Bulk modulus, mean nearest-neighbour distance, density and Young's modulus of crystals that contain silicon

The bulk modulus, mean nearest-neighbour distance, density and Young's modulus shown below were computed for 12 crystals that contain silicon using PET-MAD-S 1.6 in UPET 0.3.1.

<table>
<tr><th>crystal</th><th>bulk modulus (GPa)</th><th>mean nearest-neighbour distance (Å)</th><th>density (g/cm³)</th><th>Young's modulus (GPa)</th></tr>
<tr><td>OsSi (CsCl type)</td><td>258.5</td><td>2.538</td><td>14.40</td><td>356.2</td></tr>
<tr><td>Si2Ge3SnN8 (C2)</td><td>213.5</td><td>1.777</td><td>5.33</td><td>275.7</td></tr>
<tr><td>Nb6Si2CN3 (Amm2)</td><td>202.8</td><td>2.297</td><td>7.10</td><td>240.8</td></tr>
<tr><td>Nb6AlSiC4 (P-6m2)</td><td>201.5</td><td>2.293</td><td>6.87</td><td>284.1</td></tr>
<tr><td>Cd3Os4Si3 (C2/m)</td><td>179.4</td><td>2.518</td><td>13.10</td><td>197.6</td></tr>
<tr><td>Zr4Ti2NbMoSi8 (Cm)</td><td>151.4</td><td>2.518</td><td>5.63</td><td>239.3</td></tr>
<tr><td>Pd8Si7Ge (Pm)</td><td>143.3</td><td>2.448</td><td>7.80</td><td>163.1</td></tr>
<tr><td>Hf2TiVSi8 (Cm)</td><td>135.8</td><td>2.493</td><td>6.37</td><td>227.6</td></tr>
<tr><td>SnSiO4 (F-43m)</td><td>121.9</td><td>1.655</td><td>2.63</td><td>67.2</td></tr>
<tr><td>Si3Ge (Fmm2)</td><td>77.1</td><td>2.364</td><td>2.97</td><td>108.5</td></tr>
<tr><td>Si3Ge4Pb (Cm)</td><td>66.2</td><td>2.443</td><td>5.09</td><td>95.4</td></tr>
<tr><td>MgSiAs2 (Pna2_1)</td><td>60.7</td><td>2.414</td><td>3.56</td><td>79.4</td></tr>
</table>

On the whole, the bulk modulus is higher where the density is higher, although the trend is not strict. Not every pair follows this pattern. Although Pd8Si7Ge has a higher density than Si2Ge3SnN8, 7.80 g/cm³ versus 5.33 g/cm³, its bulk modulus of 143.3 GPa is lower than that of Si2Ge3SnN8, which is 213.5 GPa. Among these crystals, OsSi has the highest density, at 14.40 g/cm³, while SnSiO4 has the lowest, at 2.63 g/cm³. These results do not establish that each crystal can actually be made. Some of the structures considered exist only on paper.